For 9 crystals of space group P3m1 that contain phosphorus, the transverse speed of sound, elastic constant C12 and density were calculated with PBEsol using the unnamed code and are given below.

| crystal | transverse speed of sound (km/s) | C12 (GPa) | density (g/cm³) |
|---|---|---|---|
| In3Bi2P | 1.55 | 32 | 6.57 |
| In3Sb2P | 2.01 | 33 | 5.45 |
| In2SbP | 2.10 | 37 | 5.33 |
| Ga4SbAs2P | 2.72 | 45 | 5.16 |
| Al2Ga4As3P3 | 3.27 | 50 | 4.20 |
| Y3Sc2InP6 | 3.36 | 53 | 4.45 |
| Al3AsPN | 3.51 | 70 | 3.17 |
| GaAlP2 | 3.83 | 57 | 3.24 |
| AlGa3PN3 | 4.01 | 92 | 4.93 |

In general, the density is lower where the elastic constant C12 is higher. AlGa3PN3 does not follow this tendency: its elastic constant C12 is higher than that of Al2Ga4As3P3 (92 GPa compared with 50 GPa), yet its density is higher (4.93 g/cm³ compared with 4.20 g/cm³).